Calculated band gap, ionisation energy and electron affinity for films that contain carbon

Below are 12 films that contain carbon. Their band gap, ionisation energy and electron affinity come from PBEsol calculations carried out in Quantum ESPRESSO.

\begin{tabular}{lrrrrr}
\hline
crystal & crystal structure & film & band gap (eV) & ionisation energy (eV) & electron affinity (eV) \\
\hline
KCSN(010) & Pbcm & 16.4 Å & 4.02 & 5.944 & 1.92 \\
Si3SnC4(11-20) & P3m1 & 6.4 Å & 0.76 & 5.319 & 4.56 \\
Si3GeC2(100) & Imm2 & 7.8 Å & 0.16 & 5.168 & 5.00 \\
SiC(11-20) & wurtzite & 9.2 Å, H-capped & 2.69 & 5.082 & 2.39 \\
GeSiC2(11-20) & R3m & 4.7 Å, H-capped & 2.70 & 4.981 & 2.28 \\
BPC2(110) & P222\_1 & 5.7 Å & 0.20 & 4.801 & 4.60 \\
Ge3C(11-20) & R3m & 3.6 Å & 0.49 & 4.673 & 4.19 \\
Si2GeSnC2(11-20) & P3m1 & 5.2 Å & 0.00 & 4.562 & 4.49 \\
BaP2C(10-10) & R-3m & 9.0 Å & 0.87 & 4.499 & 3.63 \\
HfSiC2(11-20) & R3m & 9.8 Å & 0.79 & 3.781 & 2.99 \\
VTl2CS(11-20) & P-6m2 & 3.5 Å & 0.31 & 3.608 & 3.30 \\
RbKPtC2(11-20) & – & 10 Å, Rb at the surface & 0.72 & 2.082 & 1.36 \\
\hline
\end{tabular}

Comparing any two crystals, the one with the larger electron affinity usually has the smaller band gap. For Si3SnC4(11-20) and VTl2CS(11-20), the electron affinity is 4.56 eV and 3.30 eV, and the band gap is 0.76 eV and 0.31 eV. Here the crystal with the larger electron affinity has the larger band gap, against the tendency. SiC(11-20) and RbKPtC2(11-20) form a further exception: SiC(11-20) has the larger electron affinity (2.39 eV against 1.36 eV), yet its band gap of 2.69 eV is larger than the 0.72 eV of RbKPtC2(11-20). The largest electron affinity belongs to Si3GeC2(100), at 5.00 eV. The smallest belongs to RbKPtC2(11-20), at 1.36 eV.